The table lists the band gap and effective electron mass of 15 crystals that contain nitrogen, all calculated with r2SCAN in VASP.

| crystal | structure | band gap (eV) | electron mass (mₑ) |
|---|---|---|---|
| NaNO3 | R-3c | 3.6 | 2.60 |
| Hf3N2O3 | Cmcm | 3.8 | 1.25 |
| NbNO | C2/m | 2.0 | 1.08 |
| Sc4Ga3N7 | C2/m | 1.0 | 0.47 |
| YAl5N6 | P2/m | 2.4 | 0.45 |
| GaAl3N4 | P-43m | 4.0 | 0.45 |
| Ga2B3P2N3 | Cm | 1.4 | 0.41 |
| Sc3AlGaN5 | Cmcm | 0.8 | 0.28 |
| Y6ScAlN8 | R-3m | 0.6 | 0.26 |
| Lu2YAlN4 | R3m | 0.6 | 0.25 |
| Al5In3N8 | P3m1 | 0.8 | 0.25 |
| InAlN2 | P-6m2 | 1.2 | 0.16 |
| Al2In3BN6 | P3m1 | 1.0 | 0.16 |
| Al3In5N8 | P3m1 | 0.9 | 0.13 |
| AlIn7N8 | Cm | 0.5 | 0.06 |

Crystals with a larger effective electron mass mostly have a larger band gap as well. The tendency does not hold for Sc3AlGaN5 and InAlN2. Of the two, Sc3AlGaN5 has the larger effective electron mass (0.28 mₑ against 0.16 mₑ), while its band gap is smaller: 0.8 eV against 1.2 eV. At 4.0 eV, the band gap of GaAl3N4 is the largest in the set. That of AlIn7N8, 0.5 eV, is the smallest. On average, the band gap is 3.1 eV for the 3 crystals that contain oxygen and 1.3 eV for the rest. These results do not show whether each crystal can be made. Some are known only on paper.